Distance to the site's neighbours and change in volume per atom of gallium-doped crystals

For 14 gallium-doped crystals we have calculated the distance to the site's neighbours and change in volume per atom with r2SCAN, and the runs were done in VASP. The results are tabulated below.

| crystal | crystal structure | defect | mean distance to neighbours (Å) | change in volume (%) |
|---|---|---|---|---|
| GeTe | R3m | Ga-doped, cell of 32 atoms | 3.038 | -0.62 |
| Mg3Sb2 | P-3m1 | Ga-doped, cell of 45 atoms | 2.952 | -0.31 |
| NbPbO3 | cubic perovskite | Ga-doped, cell of 40 atoms | 2.901 | -0.58 |
| Nb3Pb | Pm-3n | Ga-doped, cell of 32 atoms | 2.879 | -1.18 |
| Al4Ag3 | R3m | Ga-doped, cell of 28 atoms | 2.856 | 0.16 |
| Mn3Sn | P6_3/mmc | Ga-doped, cell of 24 atoms | 2.807 | -2.00 |
| Si5Ge4Sn3 | P3m1 | Ga-doped, cell of 36 atoms | 2.448 | -0.35 |
| SiGeSn | P3m1 | Ga-doped, cell of 24 atoms | 2.421 | -2.27 |
| Sc2AlN3 | Cmcm | Ga-doped, cell of 24 atoms | 2.212 | 1.00 |
| SrTiO3 | cubic perovskite | Ga-doped, cell of 40 atoms | 1.981 | 0.02 |
| Zn2Sn3O8 | P6_3mc | Ga-doped, cell of 26 atoms | 1.947 | 1.46 |
| Si5GeN8 | Cc | Ga-doped, cell of 28 atoms | 1.876 | 2.37 |
| Si2GeN4 | Pm | Ga-doped, cell of 28 atoms | 1.859 | 0.90 |
| ScNbSi2O8 | I-4m2 | Ga-doped, cell of 36 atoms | 1.797 | 2.18 |

There is a general tendency in the table for a larger change in volume per atom to go with a smaller distance to the site's neighbours, although it does not hold for every pair. Compare Ga-doped Mg3Sb2 and Ga-doped SiGeSn. Although Ga-doped Mg3Sb2 has the larger change in volume per atom (-0.31 %, with -2.27 % for Ga-doped SiGeSn), its distance to the site's neighbours is larger, at 2.952 Å against 2.421 Å. Of the crystals listed, 3 contain nitrogen. Their mean change in volume per atom is 1.42 %, whilst the others come to -0.32 %.